Here 11 films that contain tungsten are listed with band gap, ionisation energy and surface energy. These values were calculated in VASP with PBEsol.

| crystal | crystal structure | film | band gap (eV) | ionisation energy (eV) | surface energy (J/m²) |
|---|---|---|---|---|---|
| AlWN2(11-20) | P3m1 | 5.9 Å | 0.331 | 3.89 | 1.525 |
| Sr2MgWO6(100) | I4/m | 8.3 Å | 1.839 | 5.41 | 1.407 |
| IrWO4(100) | P-42_1m | 9.2 Å | 0.229 | 5.37 | 1.324 |
| TiWO4(100) | Pmn2_1 | 5.7 Å | 0.298 | 4.22 | 1.268 |
| ZnWO4(001) | P2/c | 7.4 Å | 2.042 | 7.60 | 1.170 |
| NiWO4(010) | P2/c | 5.6 Å | 0.649 | 7.22 | 1.125 |
| WSiO4(110) | I4_1md | 8.7 Å | 0.335 | 4.77 | 0.673 |
| TiWO5(100) | Pmn2_1 | 7.6 Å | 2.102 | 6.98 | 0.550 |
| SrWO4(001) | I4_1/a | 5.9 Å | 4.534 | 7.06 | 0.440 |
| WPbO4(001) | I4_1/a | 11.9 Å | 2.916 | 7.08 | 0.288 |
| WSnTe2S2(110) | Imm2 | 5.4 Å | 0.542 | 5.25 | 0.287 |

In most pairs of crystals, the one with the larger band gap also has the higher ionisation energy. The tendency fails for TiWO5(100) and NiWO4(010). The band gap is 2.102 eV for TiWO5(100) and 0.649 eV for NiWO4(010). The ionisation energy is 6.98 eV for TiWO5(100) and 7.22 eV for NiWO4(010), so that of TiWO5(100) is lower.